Crystals that contain sulfur, band gaps

Calculated band gaps of 9 crystals that contain sulfur are given below. Method: HSE06. Program: VASP. Structures: relaxed with PBE+D3(BJ) prior to these calculations. The mean atomic mass is not a calculated result. It follows from the formula.

```json
[
  {"crystal": "ZnCuS2", "structure": "P-6m2", "mean atomic mass (u)": 48.3, "band gap (eV)": 0.000},
  {"crystal": "Sc2Zn2S5", "structure": "P-3m1", "mean atomic mass (u)": 42.3, "band gap (eV)": 2.069},
  {"crystal": "Sn4TeSeS6", "structure": "P3m1", "mean atomic mass (u)": 72.8, "band gap (eV)": 0.000},
  {"crystal": "TiS2", "structure": "Fd-3m", "mean atomic mass (u)": 37.3, "band gap (eV)": 0.000},
  {"crystal": "Sb4Te3S3", "structure": "Cm", "mean atomic mass (u)": 96.6, "band gap (eV)": 0.723},
  {"crystal": "W2SeS3", "structure": "P3m1", "mean atomic mass (u)": 90.5, "band gap (eV)": 1.370},
  {"crystal": "CdS", "structure": "wurtzite", "mean atomic mass (u)": 72.2, "band gap (eV)": 2.244},
  {"crystal": "AlPSe2S2", "structure": "P-4", "mean atomic mass (u)": 46.7, "band gap (eV)": 2.641},
  {"crystal": "Sb2TeSeS", "structure": "P2_1/m", "mean atomic mass (u)": 96.4, "band gap (eV)": 0.218}
]
```

Sorting by band gap gives no clear pattern in mean atomic mass. The mean band gap is 0.314 eV among the 3 crystals that contain tellurium and 1.387 eV among the others.